# Table of formation energy, density and volume per atom for crystals that contain sulfur

For 12 crystals that contain sulfur, the table gives formation energy, density and volume per atom as calculated with MACE-MPA-0+D3(BJ) in MACE.

```
crystal             formation energy (eV/atom)  density (g/cm³)  volume per atom (Å³)
Bi4Te3Se2S (Pm)                         −0.323            7.579                 30.86
SnSeS (I2_12_12_1)                      −0.378            4.559                 27.89
SnSeS (C2/m)                            −0.481            5.347                 23.78
PtSnS4 (P3m1)                           −0.494            5.936                 20.61
In2CuAgS4 (P-4m2)                       −0.511            4.845                 22.68
Sn4S7O (P1)                             −0.514            4.816                 20.55
NbCu3Se2S2 (Cmm2)                       −0.520            5.024                 20.89
Cd5HgS6 (Pm)                            −0.601            5.192                 25.45
HfSn4S10 (C2/m)                         −0.767            4.875                 22.12
WMo3Se4S4 (R3m)                         −0.819            6.766                 18.73
W2SeS3 (Pmm2)                           −0.853            8.120                 18.50
Mg2SnS3 (Immm)                          −1.153            3.698                 19.72
```

The volume per atom ranges from 18.50 Å³ for W2SeS3 to 30.86 Å³ for Bi4Te3Se2S. The volume per atom mostly rises with the formation energy: a higher formation energy tends to mean a larger volume per atom. Compare PtSnS4 with Cd5HgS6: formation energy −0.494 eV/atom against −0.601 eV/atom, volume per atom 20.61 Å³ against 25.45 Å³. The formation energy of PtSnS4 is higher, and still its volume per atom is smaller. Likewise, Sn4S7O combines a higher formation energy than HfSn4S10 (−0.514 eV/atom against −0.767 eV/atom) with a smaller volume per atom (20.55 Å³ against 22.12 Å³).